Results for crystals of space group I4/mmm, densities of states near the Fermi level

For 15 crystals of space group I4/mmm I computed the densities of states near the Fermi level with WC in FLEUR, and the results are collected in the table below. These calculations start from structures that had already been relaxed with r2SCAN. The mean atomic mass is included for reference and follows from the formula, not from any calculation.

\begin{tabular}{lrr}
\hline
crystal & DOS within 0.2 eV of the Fermi level (states/eV per atom) & mean atomic mass (u) \\
\hline
MoSi2 & 0.08 & 51 \\
WSi2 & 0.08 & 80 \\
La2BiO2 & 0.16 & 104 \\
La2SbO2 & 0.18 & 86 \\
La2AsO2 & 0.23 & 77 \\
VAl3 & 0.25 & 33 \\
ZrAl3 & 0.27 & 43 \\
CaPd2As2 & 0.38 & 81 \\
Ag3Sn4 & 0.40 & 114 \\
InNiSn & 0.41 & 97 \\
TiCo2Si2 & 0.55 & 44 \\
BaFe2As2 & 0.67 & 80 \\
Ta3Pd2 & 0.69 & 151 \\
NiPdSn & 0.69 & 95 \\
V3Pd2 & 0.93 & 73 \\
\hline
\end{tabular}

The mean atomic mass does not follow the density of states near the Fermi level in any clear way in this set. Taking only the 4 crystals that contain palladium, the average density of states near the Fermi level is 0.67 states/eV per atom, compared with 0.30 states/eV per atom for those that do not.